Using VASP 6.6.1 with LDA, mean nearest-neighbour distance, surface energy and work function were computed for 6 films with (101) faces, and these values make up the table below.

```
crystal,crystal structure,film,mean nearest-neighbour distance (Å),surface energy (J/m²),work function (eV)
CuO(101),P4_2/mmc,5.0 Å,1.82,0.787,5.9
Fe2B(101),I4/mcm,6.3 Å,2.04,3.546,4.8
NiCu(101),P4/mmm,12.0 Å,2.42,2.134,5.4
Mg2Ni(101),I4/mcm,5.9 Å,2.47,1.246,3.9
Ta2Ni(101),I4/mcm,5.6 Å,2.49,3.104,4.4
Hf2Si(101),I4/mcm,14.0 Å,2.67,2.476,3.7
```

If the rows are compared pairwise, the one with the larger mean nearest-neighbour distance usually has the smaller work function. Against the tendency, NiCu(101) combines a larger mean nearest-neighbour distance than Fe2B(101) (2.42 Å against 2.04 Å) with a work function that is larger (5.4 eV against 4.8 eV). Of all entries, Hf2Si(101) shows the largest mean nearest-neighbour distance (2.67 Å), while CuO(101) shows the smallest (1.82 Å).